In the following table, 8 crystals that contain zirconium are compared by their formation energy, net spin moment per atom and volume per atom. These values come from calculations with PBE in VASP 6.6.1. The mean atomic mass in the table is not a result of the calculations. It follows directly from the formula of each crystal.

```
crystal	structure	formation energy (eV/atom)	net moment per atom (μB)	mean atomic mass (u)	volume per atom (Å³)
Zr10CrSb5	I422	-0.59	0.06	98	21.80
ZrMn4In8	I4/mmm	0.13	0.92	95	20.19
Zr9V4Rh	P6_3/mmc	-0.08	0.00	81	19.93
Zr4Ni3As8	P-4m2	-0.77	0.00	76	17.27
Zr6Mn6Zn16Cu	Fm-3m	-0.12	0.55	69	15.97
ZrV2Cu9	R-3m	0.13	0.49	64	13.62
Zr3Al2FeC	Fd-3m	-0.59	0.12	56	16.04
ZrMnSi2	Immm	-0.70	0.27	51	14.62
```

Crystals with a larger volume per atom mostly have a higher mean atomic mass as well, although this is a tendency and not a strict rule. An exception is Zr3Al2FeC: its volume per atom is larger than that of Zr6Mn6Zn16Cu (16.04 Å³ against 15.97 Å³), yet its mean atomic mass is lower (56 u against 69 u). Of the crystals in the table, Zr10CrSb5 has the largest volume per atom, at 21.80 Å³, and ZrV2Cu9 has the smallest volume per atom, at 13.62 Å³.